**The volume per atom and minimum optical phonon frequency of crystals that contain oxygen**

Using PET-OMAD-S in UPET 0.3.1, I worked out the volume per atom and minimum optical phonon frequency for 17 crystals that contain oxygen, and these calculated values make up the table below.

```
crystal	structure	volume per atom (Å³)	min. optical phonon at Γ (cm⁻¹)
HfSi2GeO8	P3	18.8	-41.15
W3MoO12	Pmm2	13.9	-136.85
Zn3CdO4	Cm	12.8	57.69
ZnO	P4_2/mnm	12.3	50.23
MoO3	ReO3 type	13.6	-290.50
CaZnO2	P-4m2	12.9	191.20
Li2HfMoO6	C2	12.1	71.65
HfWH2O6	R-3	8.9	-1401.07
NaMo3O9	P6/mmm	13.8	-130.23
Ta2Pb3O8	C2	15.0	29.09
MgPb2TeO6	Fm-3m	13.0	-142.01
SrBiAsO6	P312	14.3	108.66
WSnO5	Pm	13.6	-104.91
K2MoO4	spinel	17.3	66.99
HfWO5	Cm	14.1	68.38
CoAgO2	P6_3/mmc	10.7	47.74
ScTaO4	P2/c	11.5	112.09
```

Of the crystals in the table, CaZnO2 has the highest minimum optical phonon frequency (191.20 cm⁻¹) and HfWH2O6 has the lowest minimum optical phonon frequency (−1401.07 cm⁻¹). Knowing the volume per atom of a crystal in this table does not say much about its minimum optical phonon frequency.

Negative values in this table should be read as imaginary phonon frequencies. Where one appears, the structure is not stable in the form considered.